For 8 point defects in crystals that contain magnesium, the table reports the maximum atomic spin moment and maximum gap near the Fermi level. These are calculated values: SIESTA 5.4.2 was used with vdW-DF-cx throughout. Structural relaxation was done beforehand with r2SCAN, and the values here were calculated on those structures.

| crystal | crystal structure | defect | max. spin moment of an atom (μB) | max. gap near the Fermi level (eV) |
|---|---|---|---|---|
| MgSc2S4 | spinel | Mg-on-S antisite, cell of 28 atoms | 0.013 | 0.8 |
| Ba3MgNb2O9 | P-3m1 | 16.7% Ti | 0.085 | 2.8 |
| MgO2 | Pa-3 | 3.12% B | 0.137 | 2.0 |
| Mg3ZnO4 | Cmmm | Zn vacancy, cell of 31 atoms | 0.229 | 3.8 |
| MgZnO2 | P3m1 | Zn vacancy (site 3 of 3), cell of 47 atoms | 0.263 | 2.6 |
| MgGeO3 | R-3 | Au-doped, cell of 40 atoms | 0.484 | 1.7 |
| MgS | wurtzite | 6.25% As | 0.588 | 2.4 |
| Mg3BN3 | P6_3/mmc | Fe-doped, cell of 42 atoms | 3.384 | 1.3 |

Knowing the maximum atomic spin moment of a crystal in this set does not tell you much about its maximum gap near the Fermi level. For the 5 crystals in the table that contain oxygen, the maximum atomic spin moment averages 0.240 μB, while the remaining crystals average 1.328 μB. Of all crystals in the table, Fe-doped Mg3BN3 has the largest maximum atomic spin moment (3.384 μB) and the Mg-on-S antisite in MgSc2S4 the smallest (0.013 μB).